# Crystals that contain rhenium: longitudinal speed of sound, transverse speed of sound, volume per atom and elastic constant C12

Below are 12 crystals that contain rhenium. The columns give their longitudinal speed of sound, transverse speed of sound, volume per atom and elastic constant C12. These values come from PET-OMat-S calculations in UPET.

```
crystal,structure,longitudinal speed of sound (km/s),transverse speed of sound (km/s),volume per atom (Å³),C12 (GPa)
Li12ReMoN8,P-4m2,6.8,4.3,9.91,46.95
BaSrMgReO6,F-43m,5.7,3.2,13.20,90.12
ReO3,ReO3 type,7.4,4.1,13.62,55.03
Ta2ReMoP4,P3m1,5.9,3.4,15.10,138.53
RbRe2O6,Fd-3m,5.8,3.4,15.30,82.31
Re5Mo3,P4/mmm,5.1,2.4,15.38,250.24
TiTaRe2,P4mm,4.9,2.6,15.94,175.83
TaRe2,CdI2 type,4.8,2.5,16.01,220.32
Ta2Re3,R-3m,4.9,2.6,16.21,201.83
NbReW2,P4mm,5.2,2.8,16.37,185.20
GaHgRe2,P4/mmm,2.3,1.4,16.54,15.10
Hf6Ga2Re,P-62m,3.6,1.8,20.08,91.41
```

Crystals with a larger volume per atom mostly have a lower longitudinal speed of sound. This is a tendency, not a strict rule. Compare NbReW2 with TiTaRe2. The volume per atom is larger for NbReW2, at 16.37 Å³ against 15.94 Å³. The longitudinal speed of sound of NbReW2, 5.2 km/s, is nevertheless higher than that of TiTaRe2, 4.9 km/s. Ta2ReMoP4 and BaSrMgReO6 likewise go against the tendency. The volume per atom of Ta2ReMoP4 (15.10 Å³) is larger than that of BaSrMgReO6 (13.20 Å³). Even so, the longitudinal speed of sound of Ta2ReMoP4 (5.9 km/s) is higher than that of BaSrMgReO6 (5.7 km/s).